Calculations with r2SCAN+rVV10 in VASP supplied the layer spacing and mean nearest-neighbour distance of the 12 sheets that contain antimony shown in the table.

\begin{tabular}{lrrr}
\hline
crystal & form & layer spacing (Å) & mean nearest-neighbour distance (Å) \\
\hline
Al3GaSbN3 & 2 layers & 13.80 & 2.009 \\
CoSbS3 & 2 layers & 6.15 & 2.316 \\
ScGe2SbS5 & 2 layers & 15.41 & 2.626 \\
Sb4Se3S3 & 2 layers & 9.55 & 2.646 \\
Ge2Sb2S5 & parallel, S over Sb & 15.68 & 2.668 \\
GeSb2Se4 & 2 layers & 13.30 & 2.766 \\
Ge2Sb2Se5 & 2 layers & 16.19 & 2.788 \\
Ge2BiSbSe5 & parallel, Se over Sb & 16.50 & 2.803 \\
Ge2Sb4Te5Se3 & 2 layers & 13.86 & 2.887 \\
InGeSbTe4 & 2 layers & 13.67 & 2.947 \\
Ge2BiSb3Te8 & 2 layers & 14.22 & 2.954 \\
BiSbTe2Se & turned 180°, Te over Se & 10.34 & 3.015 \\
\hline
\end{tabular}

Ge2BiSbSe5 shows the largest layer spacing in the table (16.50 Å), while CoSbS3 shows the smallest layer spacing (6.15 Å). Across the table, the layer spacing and the mean nearest-neighbour distance vary without a recognizable connection.